**Elemental crystals compared by density and volume per atom**

The table lists the density and volume per atom of 11 elemental crystals, calculated with LDA in VASP.

\begin{tabular}{lrrr}
\hline
crystal & structure & density (g/cm³) & volume per atom (Å³) \\
\hline
Nb & Pm-3m & 8.19 & 18.8 \\
Be & bcc & 2.00 & 7.5 \\
Mn & bcc & 9.00 & 10.1 \\
Hf & I4/mmm & 14.30 & 20.7 \\
Cr & P6/mmm & 7.78 & 11.1 \\
Cu & Cmcm & 9.20 & 11.5 \\
Zn & P6\_3/mmc & 7.93 & 13.7 \\
Ga & P6\_3/mmc & 6.74 & 17.2 \\
Mg & P6/mmm & 1.86 & 21.7 \\
Sn & hcp & 7.71 & 25.6 \\
Ir & fcc & 23.10 & 13.8 \\
\hline
\end{tabular}

The volume per atom peaks at 25.6 Å³ for Sn and bottoms out at 7.5 Å³ for Be. The volume per atom and the density show no clear relation in this table. The density equals the mean atomic mass divided by the volume per atom. With the mass in u and the volume in Å³, multiplying by 1.6605 gives the density in g/cm³.